**Table of minimum optical phonon frequency, maximum zone-centre phonon frequency without LO shift and volume per atom for crystals of four elements**

Values of minimum optical phonon frequency, maximum zone-centre phonon frequency without LO shift and volume per atom for 8 crystals of four elements. They were calculated in SevenNet with SevenNet-0.

```
crystal             min. optical phonon at Γ (cm⁻¹)  max. phonon at Γ, no LO shift (cm⁻¹)  volume per atom (Å³)
Bi4INO4 (C2/m)                               −208.0                                 476.0                  19.6
BaCaCd2O4 (P4/mmm)                           −143.7                                 513.6                  16.5
Sr3HfSn2O9 (Cmmm)                            −111.2                                 776.1                  14.0
DyY2ClO4 (P4/mmm)                             −72.2                                 541.2                  17.1
K2VCS (P-6m2)                                 −54.8                                 508.7                  23.2
RbKAl2F8 (Cmmm)                               −32.9                                 633.6                  14.1
HgPbSeS (Pmm2)                                 11.1                                 191.9                  33.0
Sr2Mn2ZnSn3 (I4mm)                             32.6                                 201.9                  26.9
```

A higher maximum zone-centre phonon frequency without LO shift mostly goes with a smaller volume per atom in this table. An example that breaks the trend is DyY2ClO4, whose maximum zone-centre phonon frequency without LO shift of 541.2 cm⁻¹ is higher than the 513.6 cm⁻¹ of BaCaCd2O4, but whose volume per atom of 17.1 Å³ is larger than the 16.5 Å³ of BaCaCd2O4. Volume per atom ranges from 14.0 Å³ for Sr3HfSn2O9 to 33.0 Å³ for HgPbSeS. A negative value in this table stands for an imaginary phonon frequency. It means the structure is not stable in this form.